## Volume per atom and density of crystals of four elements

The table lists the volume per atom and density of 10 crystals of four elements, calculated with PET-OMat-S in UPET. The mean atomic mass is not a result of the calculations. It follows directly from the chemical formula.

\begin{tabular}{lrrrr}
\hline
crystal & structure & volume per atom (Å³) & density (g/cm³) & mean atomic mass (u) \\
\hline
MgZnHg2S4 & P3m1 & 24.20 & 5.31 & 77.39 \\
WSiSn2O8 & R3m & 27.29 & 2.93 & 48.11 \\
Zn6Cd2Se3S5 & P3m1 & 22.87 & 4.60 & 63.39 \\
ZrHfV4N6 & C2/m & 10.00 & 7.71 & 46.46 \\
Hf2WGeO8 & P2 & 14.26 & 7.19 & 61.79 \\
ZrTiInC & P-6m2 & 16.92 & 6.53 & 66.48 \\
Zr2HfTiO8 & P2/m & 12.38 & 6.00 & 44.73 \\
In4SbP2N & R3m & 25.81 & 5.28 & 82.12 \\
V2CoRuO6 & R3 & 10.52 & 5.65 & 35.79 \\
Li2BiSbS4 & Pmma & 21.73 & 4.52 & 59.11 \\
\hline
\end{tabular}

For most crystals in the table, a larger volume per atom corresponds to a lower density. One exception is MgZnHg2S4. Its volume per atom is larger than that of Li2BiSbS4 (24.20 Å³ against 21.73 Å³), but its density, 5.31 g/cm³, is higher than that of Li2BiSbS4, 4.52 g/cm³.

Density is mean atomic mass over volume per atom. For MgZnHg2S4 the volume per atom is larger than for Li2BiSbS4, but its mean atomic mass, 77.39 u against 59.11 u, is larger by a greater factor, so MgZnHg2S4 is the denser crystal. For the 3 crystals that contain hafnium, the mean volume per atom is 12.21 Å³. The rest have a mean of 21.33 Å³.

Not all of these crystals are necessarily possible to make, and this is not shown by calculations of this kind. Some exist only on paper.